I used VASP with r2SCAN to calculate the maximum atomic spin moment and band gap on the k-point mesh of the 10 crystals that contain silicon in this table. The structures were relaxed beforehand with PBE+U, not with the method used here. A gap below 0.1 eV counts as zero. The mean atomic mass in the table is not a calculated result. It follows from the formula.

```
crystal,max. spin moment of an atom (μB),mean atomic mass (u),gap on the k-point mesh (eV)
CaMnSiO4 (Pnma),4.55,26.7,2.71
LiFeSi2O6 (C2/c),4.18,21.5,2.16
FeAgSiO4 (Pnma),4.11,36.5,1.17
TlFeSiO4 (P2_13),4.08,50.3,2.67
BaFeSiO4 (Pnma),3.64,40.8,1.22
Ca3Co2Si4O14 (Cm),3.03,25.0,1.03
MnCdSiO5 (C2/c),2.89,34.4,1.18
Sr2Cr2SiO7 (P2_1),2.81,34.9,1.99
CoCu2SiO4 (Pmn2_1),2.62,34.8,0.49
Li2CrSiO5 (Pmn2_1),2.01,19.3,0.62
```

I get the largest maximum atomic spin moment for CaMnSiO4, at 4.55 μB, and the smallest maximum atomic spin moment for Li2CrSiO5, at 2.01 μB. Sorting by band gap on the k-point mesh roughly sorts by maximum atomic spin moment too, since larger band gaps on the k-point mesh tend to come with larger maximum atomic spin moments. One pair that does not fit is Sr2Cr2SiO7 (band gap on the k-point mesh 1.99 eV, maximum atomic spin moment 2.81 μB) and FeAgSiO4 (band gap on the k-point mesh 1.17 eV, maximum atomic spin moment 4.11 μB). The band gap on the k-point mesh of Sr2Cr2SiO7 is larger, and still its maximum atomic spin moment is smaller. The band gap on the k-point mesh is almost equal for FeAgSiO4 and MnCdSiO5, 1.17 eV against 1.18 eV, yet the maximum atomic spin moment differs clearly, 4.11 μB against 2.89 μB. The 4 crystals that contain iron have a mean maximum atomic spin moment of 4.00 μB, the others one of 2.98 μB.